### Point defects in crystals that contain tin: maximum atomic spin moment and change in volume per atom

For 10 point defects in crystals that contain tin, I calculated maximum atomic spin moment and change in volume per atom with r2SCAN+D3(BJ) in the unnamed code, and the table collects them.

\begin{tabular}{lrrrr}
\hline
crystal & crystal structure & defect & max. spin moment of an atom (μB) & change in volume (\%) \\
\hline
SnO2 & rutile & 25\% Na & 0.78 & 6.79 \\
Cu2ZnSnSe4 & I-42m & Re-doped, cell of 40 atoms & 0.60 & -1.44 \\
Cd2SnO4 & Pbam & Ag-doped, cell of 28 atoms & 0.42 & 0.07 \\
SnS2 & Fd-3m & Ir-doped, cell of 24 atoms & 0.35 & -1.24 \\
Ga2SnI6 & R3 & In-doped, cell of 36 atoms & 0.33 & -0.46 \\
SnF4 & I4/mmm & Ga-doped, cell of 25 atoms & 0.25 & -1.34 \\
MgSnO2 & Cm & N-doped, cell of 32 atoms & 0.19 & -0.87 \\
Si3SnO8 & Immm & Bi-doped, cell of 48 atoms & 0.15 & 2.00 \\
ZnSn3O4 & I4mm & Ga-doped, cell of 32 atoms & 0.12 & -0.74 \\
Mg2SiSnO6 & R3 & Al-doped, cell of 40 atoms & 0.06 & 1.28 \\
\hline
\end{tabular}

No clear trend links maximum atomic spin moment to change in volume per atom in this set. SnO2 with 25% Na has the largest maximum atomic spin moment here (0.78 μB), and Al-doped Mg2SiSnO6 the smallest (0.06 μB).